## Computed minimum direct gap, density and mean nearest-neighbour distance of crystals that contain indium

I calculated minimum direct gap, density and mean nearest-neighbour distance for 11 crystals that contain indium with LAK, using VASP. The results are collected in the table below.

| crystal | structure | minimum direct gap (eV) | density (g/cm³) | mean nearest-neighbour distance (Å) |
|---|---|---|---|---|
| InAs | zinc blende | 0.24 | 5.253 | 2.691 |
| AlIn6As7 | R3m | 0.47 | 5.072 | 2.639 |
| AlIn3As4 | Pm | 0.73 | 4.943 | 2.584 |
| CuInS2 | P-4m2 | 0.49 | 4.533 | 2.400 |
| Ba3In2O5F2 | I4/mmm | 3.35 | 6.132 | 2.369 |
| ScIn2N3 | Immm | 1.90 | 6.959 | 2.301 |
| Sc2InN3 | C2/m | 1.75 | 5.632 | 2.268 |
| InBSbP | P3m1 | 0.80 | 5.065 | 2.231 |
| AlIn3N4 | P-43m | 1.07 | 6.097 | 2.024 |
| AlGaIn2N4 | P3m1 | 1.07 | 5.827 | 2.011 |
| TaInO4 | P2/c | 4.57 | 8.025 | 1.972 |

Of all the crystals, TaInO4 has the largest minimum direct gap, at 4.57 eV, and InAs has the smallest, at 0.24 eV. On the whole, a higher density goes with a larger minimum direct gap in this table. This does not hold for InAs and AlIn3As4. Although InAs has the higher density (5.253 g/cm³ against 4.943 g/cm³), its minimum direct gap of 0.24 eV is smaller than that of AlIn3As4, 0.73 eV. For the 3 crystals that contain arsenic, the minimum direct gap averages 0.48 eV. For all other crystals in the table it averages 1.88 eV. I obtain almost equal densities for Ba3In2O5F2 and AlIn3N4, 6.132 g/cm³ and 6.097 g/cm³, yet a minimum direct gap of 3.35 eV for Ba3In2O5F2 and 1.07 eV for AlIn3N4.